Results for films with (110) faces that contain nickel: work function and density of states near the Fermi level

The following values of work function and density of states near the Fermi level were obtained from optB86b-vdW calculations in VASP 6.6.1 for 6 films with (110) faces that contain nickel. All calculations use crystal structures that had previously been relaxed with PBEsol.

| crystal | crystal structure | film | work function (eV) | DOS within 0.2 eV of the Fermi level (states/eV per atom) |
|---|---|---|---|---|
| Ti2Ni2GeSn(110) | – | 8 Å, Sn at the surface | 4.7 | 0.70 |
| NiGe(110) | Pnma | 8.7 Å | 4.6 | 0.46 |
| FeCo2NiB2(110) | Fmm2 | 7.2 Å | 4.8 | 0.94 |
| VNi2(110) | Immm | 10.2 Å | 5.1 | 0.92 |
| FeNi(110) | P4/mmm | 8.7 Å | 4.8 | 0.89 |
| AlNi(110) | CsCl type | 4.0 Å | 4.9 | 0.75 |

In most cases, the crystals with a larger work function are also those with a higher density of states near the Fermi level. The tendency does not hold for every pair. For AlNi(110), the work function is larger than for FeCo2NiB2(110) (4.9 eV and 4.8 eV), but the density of states near the Fermi level is lower (0.75 states/eV per atom and 0.94 states/eV per atom).